Using UPET, we computed the elastic constant C44 and formation energy of 17 crystals of space group R3m that contain carbon at the PET-OMAD-S level. The results are listed in the table.

```
crystal	C44 (GPa)	formation energy (eV/atom)
ZrHf3CN3	190.6	-1.758
ScTiCN	172.5	-1.388
Hf3CN	81.8	-1.248
TiTaVC2	95.0	-0.657
HfTaC	16.4	-0.638
Ta3C2	46.5	-0.597
TaNbVC2	92.5	-0.571
Si4GeCN8	94.8	-0.493
TaVMoC2	85.7	-0.467
TaNbC2	56.4	-0.014
W2Si3C5	66.5	0.120
Si9C	48.0	0.171
Si2Ge3Sn2C	31.5	0.259
TaGaGeC	10.4	0.285
NbSnC2	26.6	0.539
Ge4SnPb4C	15.6	0.557
Si3Pb2C5	61.8	0.675
```

For the majority of entries, a crystal whose elastic constant C44 is higher than that of another has a lower formation energy. For W2Si3C5 and HfTaC the trend is reversed: W2Si3C5 has the higher elastic constant C44 of the two (66.5 GPa against 16.4 GPa), while its formation energy is higher (0.120 eV/atom against -0.638 eV/atom). Of all entries, the formation energy is highest for Si3Pb2C5, at 0.675 eV/atom, and lowest for ZrHf3CN3, at -1.758 eV/atom.